## Results for crystals that contain magnesium: band gaps

The values below were calculated, not measured. They cover band gaps for 9 crystals that contain magnesium and were obtained with DD-r2SCANH in the unnamed plane-wave code. The structures used here came from an earlier relaxation with r2SCAN. The mean atomic mass came from the formula, not from the calculations.

```
crystal               mean atomic mass (u)  band gap (eV)
MgCd2Te3 (Imm2)                        105            2.5
MgSnO3 (R-3)                            38            5.9
La2MgSiO6 (R-3)                         43            6.4
MgCd2Se3 (Cc)                           81            2.7
MgO (CsCl type)                         20            5.9
MgGeO3 (R-3)                            29            7.6
MgSiAsP (I2_12_12_1)                    40            2.1
MgO (R-3m)                              20            7.8
Mg4BeSe5 (I-4)                          50            4.6
```

Of the crystals listed, MgO (R-3m) had the largest band gap, 7.8 eV, and MgSiAsP the smallest band gap, 2.1 eV. In most pairs of crystals, the one with the larger band gap had the lower mean atomic mass. The comparison of MgCd2Se3 with MgSiAsP ran the other way. With 2.7 eV against 2.1 eV, MgCd2Se3 had the larger band gap, yet its mean atomic mass of 81 u was higher than the 40 u of MgSiAsP. The 5 crystals that contain oxygen had a mean band gap of 6.7 eV, the others one of 3.0 eV.